Each row is one of 13 crystals of space group R3m, and the columns give its effective electron mass, volume per atom, formation energy and effective hole mass as calculated with PBEsol using the unnamed plane-wave code.

| crystal | electron mass (mₑ) | volume per atom (Å³) | formation energy (eV/atom) | hole mass (mₑ) |
|---|---|---|---|---|
| ScZnInO4 | 0.3 | 12.54 | -2.232 | 1.90 |
| MgCd3SiSnO8 | 0.2 | 12.21 | -1.742 | 1.31 |
| GaInCdO4 | 0.1 | 12.72 | -1.555 | 1.33 |
| Y2ScGaN4 | 0.3 | 12.26 | -1.392 | 0.58 |
| YScGaInN4 | 0.3 | 11.84 | -0.908 | 0.60 |
| Zn4CdS5 | 0.2 | 20.23 | -0.775 | 0.48 |
| Zn4TeSe3 | 0.1 | 23.71 | -0.581 | 0.22 |
| CdPb3Te2Se2 | 0.2 | 29.14 | -0.421 | 0.27 |
| Al4GaAs5 | 0.1 | 22.81 | -0.413 | 0.19 |
| Al4In3As4P3 | 0.1 | 23.88 | -0.336 | 0.20 |
| AlGaSbP | 0.3 | 24.27 | -0.253 | 0.15 |
| Ga2In5P7 | 0.1 | 23.87 | -0.238 | 0.15 |
| Si4SnC5 | 0.3 | 11.39 | 0.043 | 0.59 |

In most cases a crystal with a larger effective hole mass than another has a smaller volume per atom. Si4SnC5 and ScZnInO4 break the rule: ScZnInO4 has a larger effective hole mass (1.90 mₑ against 0.59 mₑ) and still a larger volume per atom (12.54 Å³ against 11.39 Å³). The largest volume per atom in the table belongs to CdPb3Te2Se2 (29.14 Å³), the smallest to Si4SnC5 (11.39 Å³).